### Crystals that contain cadmium: calculated band gaps

Calculations with LDA in CP2K provided the band gaps of the 14 crystals that contain cadmium listed here. All calculations start from structures relaxed with r2SCAN. Only the chemical formula is needed for the mean atomic mass, so it is not a result of the calculations.

| crystal | structure | band gap (eV) | mean atomic mass (u) |
|---|---|---|---|
| CdSiPb | P6_3/mmc | 0.0 | 116 |
| LaY2Cd3 | P-3m1 | 0.0 | 109 |
| CdCu2SnTe4 | I-42m | 0.0 | 109 |
| CsCd4As3 | R-3m | 0.0 | 101 |
| Cd4TeSeS2 | P3m1 | 0.0 | 90 |
| CdSbS2Br | C2/m | 1.3 | 76 |
| MgCd7Se2S6 | P3m1 | 0.5 | 73 |
| Cs2CdSeSO6 | R3m | 2.9 | 53 |
| GaInCdO4 | R3m | 0.6 | 52 |
| ZnCdSn2O6 | R3 | 0.8 | 51 |
| TiCd2SnO6 | R3 | 2.0 | 49 |
| CdTiO3 | R-3 | 2.9 | 42 |
| MgAl2Ga2CdO8 | Imm2 | 2.8 | 33 |
| MgCd2C3N6 | C2/m | 2.3 | 31 |

The mean band gap is 2.0 eV for the 6 crystals that contain oxygen and 0.5 eV for all others. Crystals with a larger band gap mostly have a lower mean atomic mass. The tendency fails for Cs2CdSeSO6 and TiCd2SnO6. Although Cs2CdSeSO6 has the larger band gap, 2.9 eV against 2.0 eV, its mean atomic mass of 53 u is higher than the 49 u of TiCd2SnO6.